## Crystals of space group I4/m: effective electron mass and band gap

The data set covers 9 crystals of space group I4/m. For each of them the table gives the effective electron mass and band gap, calculated with r2SCAN in GPAW.

```
crystal	electron mass (mₑ)	band gap (eV)
NiWPb2O6	0.927	2.3
Sr2NiMoO6	1.245	1.6
YIn4N5	0.129	0.9
PbZrO3	0.425	2.7
CsRb2ScF6	0.519	6.8
Sr2ZrSnO6	0.528	4.8
ZrSnPb2O6	0.322	2.8
PbTiO3	1.101	2.6
Sr2HfPbO6	0.415	3.1
```

The band gap ranges from 0.9 eV for YIn4N5 up to 6.8 eV for CsRb2ScF6. Knowing the effective electron mass of a crystal in this table tells little about its band gap.